### Table of crystals of space group P3m1 that contain selenium with volume per atom and formation energy

The numbers below are calculated, not measured: volume per atom and formation energy for 15 crystals of space group P3m1 that contain selenium, obtained with PBE+D3(BJ) in GPAW.

| crystal | volume per atom (Å³) | formation energy (eV/atom) |
|---|---|---|
| TiMo3Se3S5 | 18.33 | −0.949 |
| HfGeSeS3 | 21.20 | −0.915 |
| Mo2TeSeS2 | 19.34 | −0.707 |
| NbTeSe | 22.79 | −0.640 |
| Ga8Se5S3 | 23.51 | −0.619 |
| Mo4Te2Se5S | 20.33 | −0.603 |
| Mo2TeSe3 | 20.67 | −0.567 |
| In2SeS | 27.64 | −0.543 |
| GeSn3SeS7 | 21.98 | −0.458 |
| Re2Mo2TeSe5S2 | 19.30 | −0.406 |
| Pt3TeSe5 | 20.39 | −0.366 |
| In2Se3 | 29.40 | −0.214 |
| Re4TeSe5S2 | 18.80 | −0.142 |
| Ga4Au4Se5S3 | 24.55 | −0.086 |
| ReTeSe | 21.16 | 0.064 |

The formation energy ranges from −0.949 eV/atom for TiMo3Se3S5 up to 0.064 eV/atom for ReTeSe. Sorting by volume per atom doesn't put the formation energy values in any recognisable order for this table. With a volume per atom of 21.20 Å³ for HfGeSeS3 and 21.16 Å³ for ReTeSe, the two are close in that respect, yet the formation energy is quite different (−0.915 eV/atom versus 0.064 eV/atom). Splitting the table helps here: 3 crystals contain rhenium, with a mean formation energy of −0.161 eV/atom, while the others average −0.556 eV/atom.